**Table of work function and maximum atomic spin moment for films that contain cobalt**

Below are 9 films that contain cobalt. We calculated their work function and maximum atomic spin moment with PBEsol, using GPAW 26.7.0.

```
crystal        crystal structure                    film  work function (eV)  max. spin moment of an atom (μB)
Co4Rh(010)                  Immm                   3.5 Å                4.74                             1.858
MnCoAs(100)               P4/nmm                   9.0 Å                4.56                             3.365
CoCu2(001)                I4/mmm                  11.0 Å                4.71                             1.591
Co3Ni2(001)                 C2/m                   7.7 Å                4.56                             1.789
Co3Cu(001)                     –  8 Å, Cu at the surface                5.07                             1.694
Co2Rh(10-10)               P-3m1                   4.5 Å                4.75                             1.825
Co3Ni2Ru(110)               Pmmm                   8.1 Å                5.19                             1.768
Co2PBr(11-20)              P-6m2                   4.8 Å                5.24                             1.102
CoNiCu(11-20)               P3m1                   4.9 Å                4.54                             1.863
```

Co2PBr(11-20) has the largest work function in the table, with 5.24 eV. CoNiCu(11-20) has the smallest work function, with 4.54 eV. Compare the maximum atomic spin moment and work function columns. Mostly, where the maximum atomic spin moment is larger, the work function is smaller. Not all crystals follow it. Co4Rh(010) has a larger maximum atomic spin moment than Co3Ni2(001), 1.858 μB versus 1.789 μB. Its work function, however, is larger: 4.74 eV versus 4.56 eV.